Crystals of space group P3m1 that contain arsenic and their calculated density of states near the Fermi level, volume per atom and formation energy

What you see in the table are the density of states near the Fermi level, volume per atom and formation energy of 12 crystals of space group P3m1 that contain arsenic, calculated with PBE using CP2K 2026.2. The column with the mean atomic mass needs no calculation at all. You can read it off the formula. PBE usually gives volumes slightly larger than measured, and so densities slightly too low.

```
crystal	DOS within 0.2 eV of the Fermi level (states/eV per atom)	volume per atom (Å³)	mean atomic mass (u)	formation energy (eV/atom)
AlGa3AsN3	0.2	14.078	44	-0.37
CaAl2GaAs	0.2	22.317	48	-0.42
Al2GaAs2N	0.1	19.451	48	-0.26
Ga3AsPN	0.1	18.769	55	-0.19
AlIn2AsN2	0.2	18.076	60	-0.07
Ga2InBAs4	0.1	22.823	71	-0.01
AlWAsC	0.6	16.237	74	0.31
GaSb2AsP2	0.2	30.628	75	0.09
In3AsPN	0.1	23.955	77	0.02
AlGa3Sb3As	0.0	28.681	85	-0.17
ZrPbAsN	0.4	23.124	97	-0.48
In4Sb3As	0.0	35.016	112	-0.12
```

- The volume per atom spans from 14.078 Å³ for AlGa3AsN3 up to 35.016 Å³ for In4Sb3As.
- As a rough pattern, crystals with a higher mean atomic mass also tend to have a larger volume per atom, though not every pair follows it.
- AlWAsC and CaAl2GaAs go against the trend. AlWAsC has the higher mean atomic mass of the two (74 u versus 48 u), but its volume per atom of 16.237 Å³ is smaller than the 22.317 Å³ we get for CaAl2GaAs.
- The same thing happens with ZrPbAsN and GaSb2AsP2. ZrPbAsN has a higher mean atomic mass than GaSb2AsP2 (97 u versus 75 u), and still its volume per atom is smaller, 23.124 Å³ compared with 30.628 Å³.
- A quick split helps here: the 3 crystals that contain antimony come to 31.442 Å³ in mean volume per atom, the others to 19.870 Å³.